### Calculated maximum shift of a host atom, gap between filled and empty levels and defect formation energy of point defects in crystals that contain oxygen

Calculations with PBE in the unnamed code give the maximum shift of a host atom, gap between filled and empty levels and defect formation energy of 17 point defects in crystals that contain oxygen, collected in the table.

```
crystal        crystal structure                                                    defect  max. shift of a host atom (Å)  gap between filled and empty levels (eV)  defect formation energy (eV)
ZnSiO3                      C2/m                              Si vacancy, cell of 29 atoms                          0.745                                       0.0                         12.77
NaSr2LaTi4O12              P-42m                       Na-on-Ti antisite, cell of 40 atoms                          0.229                                       0.0                         10.91
YGaIn2O6                      R3                In vacancy (site 1 of 2), cell of 39 atoms                          0.368                                       0.1                          8.13
ScInCdO4                     R3m                              In vacancy, cell of 27 atoms                          0.354                                       0.0                          8.11
YAlO3                        R32        O vacancy (next to 2 Al and 2 Y), cell of 39 atoms                          0.134                                       1.2                          6.39
La2Lu2Y2O9                  P3m1  O vacancy (next to 3 La, 3 Lu and 6 O), cell of 44 atoms                          0.076                                       1.1                          6.08
Ba2LaTaO6                    R-3                         Ta interstitial, cell of 31 atoms                          1.624                                       0.2                          5.88
Mg2ZnCdO4                     Cm                              Zn vacancy, cell of 31 atoms                          0.524                                       0.0                          5.54
ScAgO2                  P6_3/mmc                               O vacancy, cell of 31 atoms                          0.517                                       1.4                          4.45
MgZn7O8                       Pm                 O vacancy (site 4 of 8), cell of 31 atoms                          0.239                                       1.1                          3.77
Ba2BiSbCl2O4                Amm2                               O vacancy, cell of 29 atoms                          0.196                                       1.7                          3.72
GaInO3                       R-3                               O vacancy, cell of 39 atoms                          0.458                                       1.3                          3.65
Al2GaInO6                     Cm                O vacancy (next to 1 Ga), cell of 29 atoms                          0.253                                       2.5                          3.52
MgGa2O4                     Imma                       Ga-on-Mg antisite, cell of 28 atoms                          0.060                                       0.0                          3.35
MgZn3O4                     P3m1                       Zn-on-Mg antisite, cell of 32 atoms                          0.025                                       1.1                          2.38
HfTiPb2O6                   I4mm                          H interstitial, cell of 31 atoms                          0.283                                       0.0                          1.35
HfCdO3                        Cm                          H interstitial, cell of 31 atoms                          0.719                                       0.0                          1.30
```

With 1.624 Å, the Ta interstitial in Ba2LaTaO6 shows the largest maximum shift of a host atom. The Zn-on-Mg antisite in MgZn3O4 shows the smallest, with 0.025 Å. No consistent trend connects the gap between filled and empty levels with the maximum shift of a host atom here. Only neutral defects are treated, with energies computed for exchange of atoms with the pure elements.